**Crystals of space group Pmmm that contain platinum: lattice parameter b, net spin moment per atom and lattice parameter a**

The numbers below are calculated, not measured. They give lattice parameter b, net spin moment per atom and lattice parameter a for 6 crystals of space group Pmmm that contain platinum, from LDA runs in SIESTA.

```
crystal    b (Å)  net moment per atom (μB)   a (Å)
FeCoNiPt   3.571                     1.317  3.5485
Fe2PdPt    3.675                     1.584  2.6500
FeCoPtRh   3.691                     1.109  3.5861
Fe2Ni3Pt3  3.714                     1.146  3.6944
CoPdPtW    3.733                     0.000  3.7125
FeNiPdPt   3.749                     1.138  3.5903
```

Of all these crystals, CoPdPtW has the largest lattice parameter a and Fe2PdPt the smallest. The values are 3.7125 Å and 2.6500 Å. Crystals with a larger lattice parameter a mostly have a smaller net spin moment per atom. It's a tendency, not a rule.

The trend breaks for Fe2Ni3Pt3 and FeCoPtRh. Their lattice parameters a are 3.6944 Å and 3.5861 Å, their net spin moments per atom 1.146 μB and 1.109 μB. So Fe2Ni3Pt3 has the larger lattice parameter a but a larger net spin moment per atom. Fe2Ni3Pt3 and CoPdPtW have nearly the same lattice parameter a, 3.6944 Å and 3.7125 Å. Their net spin moments per atom differ clearly: 1.146 μB against 0.000 μB.